Computed formation energy, volume per atom and lattice parameter b of crystals of space group C222 that contain cobalt

For 7 crystals of space group C222 that contain cobalt, the table gives the formation energy, volume per atom and lattice parameter b. These values come from calculations with r2SCAN, carried out in VASP 6.6.1. The mean atomic mass comes straight from the formula and is not an outcome of the calculations.

| crystal | mean atomic mass (u) | formation energy (eV/atom) | volume per atom (Å³) | b (Å) |
|---|---|---|---|---|
| Al8CoCu3 | 38.8 | -0.2128 | 14.1 | 8.376 |
| Zr2CoNi3Si4 | 53.0 | -0.8330 | 13.6 | 9.619 |
| Ti2TaCo6 | 70.0 | -0.0472 | 12.6 | 7.982 |
| Hf2CoNi3Si4 | 70.4 | -0.7635 | 13.3 | 9.584 |
| CoNiSn8 | 106.7 | 0.0306 | 22.7 | 11.855 |
| CoAgSn8 | 111.6 | 0.0988 | 23.8 | 11.470 |
| CoAuSn8 | 120.6 | 0.0309 | 23.6 | 11.405 |

Of all the crystals listed, CoNiSn8 has the largest lattice parameter b (11.855 Å) and Ti2TaCo6 the smallest (7.982 Å). The lattice parameter b and the volume per atom tend to move together. A larger lattice parameter b usually comes with a larger volume per atom, but not in every case. One exception is Zr2CoNi3Si4 compared with Al8CoCu3. Although the lattice parameter b of Zr2CoNi3Si4 is larger, at 9.619 Å against 8.376 Å, its volume per atom of 13.6 Å³ is smaller than the 14.1 Å³ of Al8CoCu3. The mean lattice parameter b is 11.577 Å for the 3 crystals that contain tin and 8.890 Å for all the others.